### Results for crystals of four elements: maximum atomic spin moments

The following 6 crystals of four elements were calculated with LDA in Quantum ESPRESSO. The table gives their maximum atomic spin moments. All structures had previously been relaxed with PBE+D3(BJ). The column for mean atomic mass is derived from the formula of each crystal and involves no calculation.

```
crystal            mean atomic mass (u)  max. spin moment of an atom (μB)
HfReMo2S8 (P3m1)                   67.8                             0.000
ReWSe2S2 (P-6m2)                   98.7                             0.000
VWMo2S8 (P-6m2)                    56.9                             0.013
NbReMo2S8 (P-6m2)                  60.6                             0.003
Nb2ReWS8 (P3m1)                    67.7                             0.032
NbVSn2S8 (P2/m)                    53.1                             1.097
```

- The 3 crystals that contain niobium have a mean maximum atomic spin moment of 0.377 μB, against 0.004 μB for the others.
- Ranked by maximum atomic spin moment, the crystals largely fall in the reverse order in mean atomic mass, but the match is not exact.
- Nb2ReWS8 is an exception to this: its maximum atomic spin moment is larger than that of VWMo2S8 (0.032 μB against 0.013 μB), yet its mean atomic mass is higher (67.7 u against 56.9 u).